For 10 films with (100) faces, unnamed-code calculations at the PBE level give the mean nearest-neighbour distance, work function and density of states at the Fermi level shown below.

\begin{tabular}{lrrrrr}
\hline
crystal & crystal structure & film & mean nearest-neighbour distance (Å) & work function (eV) & DOS at the Fermi level (states/eV per atom) \\
\hline
InSb(100) & I-4m2 & 14.9 Å & 3.046 & 4.3 & 0.53 \\
LuZrAu4(100) & C2/m & 13.3 Å & 2.924 & 4.8 & 0.58 \\
TaMo(100) & Cmmm & 6.5 Å & 2.651 & 3.9 & 1.73 \\
Al2GaPtRu2(100) & Cmmm & 6.4 Å & 2.592 & 4.8 & 0.68 \\
Cu5Pt(100) & C2/m & 12.9 Å & 2.589 & 4.9 & 0.36 \\
Ti2NiSn(100) & Ama2 & 9.1 Å & 2.562 & 4.2 & 1.07 \\
NiRuGe2(100) & P2\_1 & 9.5 Å & 2.431 & 4.4 & 0.60 \\
AlNi2As(100) & Pmn2\_1 & 10.6 Å & 2.353 & 4.7 & 0.50 \\
GaNi2As(100) & Pmn2\_1 & 10.4 Å & 2.343 & 4.6 & 0.49 \\
TiWO4(100) & P-42\_1m & 9.6 Å & 1.899 & 5.0 & 0.37 \\
\hline
\end{tabular}

As density of states at the Fermi level rises, work function mostly falls. Al2GaPtRu2(100) and InSb(100) break the pattern. The density of states at the Fermi level of Al2GaPtRu2(100) is higher (0.68 states/eV per atom against 0.53 states/eV per atom), but its work function is larger (4.8 eV against 4.3 eV). The density of states at the Fermi level is highest for TaMo(100), at 1.73 states/eV per atom, and lowest for Cu5Pt(100), at 0.36 states/eV per atom.